### Calculated densities of states near the Fermi level of crystals that contain gold

Calculations with WC in GPAW 26.7.0 gave the densities of states near the Fermi level of 16 crystals that contain gold. The table shows the results. The geometries come from an earlier relaxation with r2SCAN. Unlike the other columns, the mean atomic mass is not computed. It is fixed by the formula.

```
crystal	mean atomic mass (u)	DOS within 0.2 eV of the Fermi level (states/eV per atom)
AuPt (WC type)	196	0.514
In2Ag2Au3Sn3 (Pm)	139	0.397
KAu2BN2 (I4/mmm)	79	0.359
Ag5Au4 (I4/mmm)	147	0.268
Au4NCl (I-4m2)	140	0.236
In2Ag2Au3Sb3 (Pm)	140	0.344
Ni3Au3Sn2 (Pm)	126	0.515
CuAgAu2Sn2 (Immm)	134	0.337
Au4IN (I-4m2)	155	0.150
In2Ag2Au3Si3 (Pm)	112	0.343
In2NiAgAu (P3m1)	119	0.484
InAg3Au2Sn2 (Pm)	134	0.326
NaAuAs (P6_3/mmc)	98	0.559
MgAuP (P4/nmm)	84	0.111
InAuSe2 (R3m)	117	0.307
AgAu (WC type)	152	0.288
```

Knowing the mean atomic mass of a crystal here says little about its density of states near the Fermi level. Crystals that contain nitrogen number 3. On average their density of states near the Fermi level is 0.248 states/eV per atom, against 0.369 states/eV per atom for the others.